## A table of mean nearest-neighbour distance, density and shear modulus for crystals of three elements

Below are the mean nearest-neighbour distance, density and shear modulus of 9 crystals of three elements. None of these numbers comes from experiment. They were all calculated in UPET 0.3.1 at the PET-MAD-S 1.6 level.

```
crystal	structure	mean nearest-neighbour distance (Å)	density (g/cm³)	shear modulus (GPa)
K4Se3S3	P1	2.6009	2.739	8.7
Cd4SeS3	P3m1	2.5582	4.955	15.0
MgCu4S5	I-4	2.2570	4.005	16.9
MgGa2As2	R-3m	2.5442	4.915	35.9
Ga3AlAs4	Pm-3m	2.6557	5.938	38.4
LiSrH3	cubic perovskite	2.0581	2.950	47.4
MgGeO3	R-3	1.8957	4.956	106.0
Zr2Ti3N5	C2/m	2.1417	6.158	142.4
GaWB	Cmcm	2.1677	12.727	147.9
```

In this set, GaWB has the highest shear modulus: 147.9 GPa. K4Se3S3 lies at the other end, with 8.7 GPa. Now compare shear modulus and density. Crystals with a higher shear modulus mostly have a higher density as well. This is a tendency, not a strict rule.

The trend does not hold for every pair. Compare LiSrH3 with Cd4SeS3. The shear modulus of LiSrH3 is 47.4 GPa, that of Cd4SeS3 is 15.0 GPa. But the density of LiSrH3 is lower, at 2.950 g/cm³ against 4.955 g/cm³. In this table, 3 crystals contain sulfur. Their mean shear modulus is 13.5 GPa. The remaining crystals average 86.3 GPa.